For 7 crystals that contain carbon, the Fermi velocity and density of states near the Fermi level were calculated with PBEsol in CP2K, and the results are collected in the table. Structural relaxation was done beforehand with r2SCAN, a different method from that of the calculations themselves. The mean atomic mass requires no calculation beyond the formula, so it is not a computed result.

```
crystal  structure  mean Fermi velocity (×10⁵ m/s)  DOS within 0.2 eV of the Fermi level (states/eV per atom)  mean atomic mass (u)
W2GeC         R-3m                            4.42                                                      0.590                113.08
ZrMoSiC        R3m                            3.05                                                      0.356                 56.82
ZrTaSiC        R3m                            3.92                                                      0.665                 78.07
HfTaSiC        R3m                            4.06                                                      0.630                 99.88
TiTaCN      P4/mmm                            7.98                                                      0.345                 63.71
TiNbC2        R-3m                            6.17                                                      0.318                 41.20
TiTaC2      P4/mmm                            6.88                                                      0.298                 63.21
```

The highest density of states near the Fermi level in the table belongs to ZrTaSiC (0.665 states/eV per atom), the lowest to TiTaC2 (0.298 states/eV per atom). On the whole, the density of states near the Fermi level and the mean atomic mass rise together: where the density of states near the Fermi level is higher, the mean atomic mass is mostly higher too. The trend does not hold everywhere. Compared with W2GeC, ZrTaSiC has a higher density of states near the Fermi level (0.665 states/eV per atom against 0.590 states/eV per atom), but its mean atomic mass is lower (78.07 u against 113.08 u). Of the crystals listed, 3 contain titanium. Their mean density of states near the Fermi level is 0.320 states/eV per atom, while that of the others is 0.560 states/eV per atom.

Calculations of this kind do not show whether all of these crystals can be made, and some of them exist only on paper.